Below are the band gaps of 8 crystals of space group I4_1/amd. These were computed, not measured. We used PBEsol as run in FLEUR MaX-R8.1. We did not relax the structures here. That had been done earlier with PBE. No calculation was needed for the mean atomic mass. The formula fixed it.

```
crystal	band gap (eV)	mean atomic mass (u)
SiO2	5.7	20.0
MgZnF4	4.2	27.6
GeO2	2.0	34.9
GaAlN2	1.8	31.2
SnO2	1.2	50.2
CuPt	0.0	129.3
FeCu	0.0	59.7
LiAg	0.0	57.4
```

Band gap and mean atomic mass tended to move in opposite directions. A larger band gap usually came with a lower mean atomic mass. The tendency failed for GeO2 and GaAlN2. GeO2 had a larger band gap (2.0 eV against 1.8 eV). But its mean atomic mass of 34.9 u was higher than the 31.2 u of GaAlN2. The series SiO2 5.7 eV, GeO2 2.0 eV, SnO2 1.2 eV replaced one element by the next in its group. Each step lowered the band gap. Measured band gaps are usually larger than those from PBEsol.